Computed substitution energy, distance to the site's neighbours, change in volume per atom and density of states near the Fermi level of scandium-doped crystals

Calculations with the unnamed code at the PBEsol level supply the substitution energy, distance to the site's neighbours, change in volume per atom and density of states near the Fermi level of the 9 scandium-doped crystals assembled in the table.

| crystal | crystal structure | defect | substitution energy (eV) | mean distance to neighbours (Å) | change in volume (%) | DOS within 0.4 eV of the Fermi level (states/eV per atom) |
|---|---|---|---|---|---|---|
| TiTaNb2C4 | P2/m | Sc-doped, cell of 32 atoms | -0.2 | 2.2345 | 0.4 | 0.32 |
| Zr5HfN6 | P-1 | Sc-doped, cell of 24 atoms | -0.5 | 2.2624 | -0.5 | 0.30 |
| CaCuO2 | P4/mmm | Sc-doped, cell of 32 atoms | -1.4 | 2.3050 | -1.2 | 0.17 |
| TiW | Cmmm | Sc-doped, cell of 32 atoms | 0.8 | 2.7779 | 0.8 | 1.23 |
| TaMo | Cmmm | Sc-doped, cell of 32 atoms | 1.1 | 2.8000 | 0.3 | 0.77 |
| Au | fcc | Sc-doped, cell of 27 atoms | -2.4 | 2.8708 | 0.4 | 0.34 |
| Ti3In3Ir2 | P-62m | Sc-doped, cell of 24 atoms | -0.3 | 2.9252 | 1.2 | 0.51 |
| Zr2Hf3Sn | Pmm2 | Sc-doped, cell of 24 atoms | 0.0 | 3.1286 | 0.0 | 0.93 |
| Zr6In2Co | P-62m | Sc-doped, cell of 27 atoms | -0.1 | 3.1901 | 0.1 | 1.10 |

Of the crystals in the table, Sc-doped TaMo has the highest substitution energy, at 1.1 eV, while Sc-doped Au has the lowest, at -2.4 eV. Taken together, the entries show the substitution energy growing with the density of states near the Fermi level in most cases, so that a higher density of states near the Fermi level mostly goes with a higher substitution energy. One departure from the trend concerns Sc-doped Au and Sc-doped Zr5HfN6. Although the density of states near the Fermi level of Sc-doped Au is higher, at 0.34 states/eV per atom compared with 0.30 states/eV per atom, its substitution energy is lower, -2.4 eV against -0.5 eV.

Only neutral defects are considered, and their energies are stated for atoms exchanged with the pure elements.